Outward shift of the neighbours, density of states near the Fermi level and maximum shift of a host atom of point defects in crystals that contain nitrogen

This table covers 13 point defects in crystals that contain nitrogen. Their outward shift of the neighbours, density of states near the Fermi level and maximum shift of a host atom were calculated with PBE using VASP.

| crystal | crystal structure | defect | mean outward shift of neighbours (Å) | DOS within 0.4 eV of the Fermi level (states/eV per atom) | max. shift of a host atom (Å) |
|---|---|---|---|---|---|
| TaWN2 | Imm2 | W-on-Ta antisite, cell of 32 atoms | 0.00 | 0.401 | 0.02 |
| HfTi3CN3 | P4/mmm | Hf-on-Ti antisite (next to 6 N), cell of 32 atoms | 0.02 | 0.378 | 0.03 |
| Hf3TiN4 | Pm-3m | Ti-on-Hf antisite, cell of 32 atoms | -0.01 | 0.380 | 0.05 |
| Hf4CN3 | Pm-3m | C vacancy, cell of 31 atoms | 0.06 | 0.320 | 0.06 |
| TiMo3N4 | P-6m2 | N vacancy (next to 6 Mo), +1.5% biaxial strain in the (0001) plane, cell of 31 atoms | 0.01 | 0.507 | 0.07 |
| Zr4HfCN4 | Cm | N vacancy (site 4 of 4), cell of 29 atoms | 0.07 | 0.318 | 0.08 |
| TiNbCN | P4/mmm | C vacancy, cell of 31 atoms | 0.08 | 0.419 | 0.08 |
| Hf4AlN3 | P6_3/mmc | Hf-on-Al antisite, cell of 48 atoms | 0.04 | 0.295 | 0.08 |
| TiMoN2 | P-6m2 | Ti vacancy, cell of 35 atoms | 0.08 | 0.317 | 0.09 |
| ZrTi2N3 | P-3m1 | Zr vacancy, cell of 23 atoms | 0.05 | 0.370 | 0.10 |
| Zr2CN | P-3m1 | Zr vacancy (next to 6 C), cell of 35 atoms | 0.13 | 0.300 | 0.13 |
| In4P3N | P-43m | P vacancy, cell of 31 atoms | -0.19 | 0.142 | 0.24 |
| AlInSbN | P3m1 | Sb vacancy, cell of 35 atoms | -0.47 | 0.198 | 0.55 |

The density of states near the Fermi level and the maximum shift of a host atom mostly move in opposite directions in this table. Compared with the Hf-on-Ti antisite in HfTi3CN3, the N vacancy in TiMo3N4 has a higher density of states near the Fermi level, 0.507 states/eV per atom against 0.378 states/eV per atom. Even so, its maximum shift of a host atom of 0.07 Å is larger than that of the Hf-on-Ti antisite in HfTi3CN3, 0.03 Å.